The table below lists the maximum gap near the Fermi level and maximum atomic spin moment of 14 point defects in crystals that contain oxygen, all calculated with HSE06+D3(BJ) in the unnamed plane-wave code. For the structures themselves we relied on a previous relaxation with PBE.

| crystal | crystal structure | defect | max. gap near the Fermi level (eV) | max. spin moment of an atom (μB) |
|---|---|---|---|---|
| Al2O3 | C2/m | Al vacancy (6-fold site), cell of 29 atoms | 4.83 | 0.645 |
| LaPO4 | I4_1/amd | N-doped, cell of 36 atoms | 3.68 | 0.501 |
| AlInO3 | P6_3/mmc | Mg-doped, cell of 30 atoms | 3.35 | 0.172 |
| SrCeO3 | P3m1 | K-doped, cell of 30 atoms | 3.27 | 0.122 |
| La4Ti3O12 | R-3 | Zr-doped, cell of 38 atoms | 3.18 | 0.520 |
| AlGa2InO6 | Cm | Zn-doped, cell of 30 atoms | 2.90 | 0.435 |
| NaSr2LaTi4O12 | P-42m | Na-on-Ti antisite, cell of 40 atoms | 2.66 | 0.498 |
| MgZnCdO3 | P3m1 | Cu-doped, cell of 24 atoms | 2.37 | 0.745 |
| AlGaCu2O4 | P-3m1 | Cu vacancy, cell of 31 atoms | 2.14 | 0.226 |
| TiO2 | C2/m | Ti vacancy (6-fold site), cell of 35 atoms | 2.03 | 0.874 |
| MgZnCd2S2O2 | Amm2 | Cd vacancy, cell of 31 atoms | 2.00 | 0.382 |
| TaNbAl2N4O2 | P1 | Al vacancy (site 1 of 2), cell of 29 atoms | 1.77 | 0.576 |
| Zr2TeSO2 | P2_1 | N-doped, cell of 24 atoms | 1.73 | 0.222 |
| NaNbO3 | R3c | N-doped, cell of 30 atoms | 1.05 | 0.599 |

Between the maximum gap near the Fermi level and the maximum atomic spin moment there is no clear relation in this table. The maximum gap near the Fermi level spans from 1.05 eV for N-doped NaNbO3 up to 4.83 eV for the Al vacancy in Al2O3. The Ti vacancy in TiO2 and the Cd vacancy in MgZnCd2S2O2 have nearly the same maximum gap near the Fermi level, 2.03 eV and 2.00 eV, yet their maximum atomic spin moments differ clearly: 0.874 μB against 0.382 μB.